# Mean nearest-neighbour distance, longitudinal speed of sound and elastic constant C13 for crystals of space group R3m

For 9 crystals of space group R3m, the table lists mean nearest-neighbour distance, longitudinal speed of sound and elastic constant C13 as calculated at the PBEsol level in the unnamed plane-wave code.

```
crystal	mean nearest-neighbour distance (Å)	longitudinal speed of sound (km/s)	C13 (GPa)
Al4GaN5	1.8978	9.6	83.3
ZrHfN2	2.1048	6.1	135.4
TaWMoC2	2.1341	6.1	226.6
Sc3AlInN5	2.1961	8.6	101.7
NaMoSO	2.2663	5.8	55.6
AlGa3Cd4As4S4	2.4061	4.6	39.5
ZnAlSbTe	2.6267	4.2	28.3
MgCd4Te3Se2	2.6869	3.4	30.5
Hg2TeSe	2.6948	2.8	32.0
```

Of all entries, Hg2TeSe shows the largest mean nearest-neighbour distance (2.6948 Å) and Al4GaN5 the smallest (1.8978 Å). As a rule, a larger mean nearest-neighbour distance goes with a lower longitudinal speed of sound here, with some exceptions. Sc3AlInN5 goes against this. Its mean nearest-neighbour distance is larger than that of ZrHfN2 (2.1961 Å against 2.1048 Å), yet its longitudinal speed of sound is higher (8.6 km/s against 6.1 km/s).